Using MACE-MPA-0 in MACE, we calculated the bulk modulus and elastic constant C11 of 7 crystals that contain aluminium, which the table below summarizes.

| crystal | structure | bulk modulus (GPa) | C11 (GPa) |
|---|---|---|---|
| AlIn4N5 | R-3m | 187.31 | 321.60 |
| TaAlCo4 | F-43m | 217.51 | 306.47 |
| AlFeO3 | R32 | 155.52 | 283.38 |
| NbAlCoCu | P4mm | 162.28 | 218.10 |
| Hf2AlNi2 | P4/mbm | 139.44 | 180.71 |
| TaAl2Ni | Heusler | 151.10 | 168.37 |
| Al2FeCoAs2 | R-3m | 81.65 | 129.63 |

Crystals with a higher elastic constant C11 tend to have a higher bulk modulus as well. AlIn4N5 departs from this trend. Its elastic constant C11 is higher than that of TaAlCo4 (321.60 GPa against 306.47 GPa), yet its bulk modulus is lower (187.31 GPa against 217.51 GPa).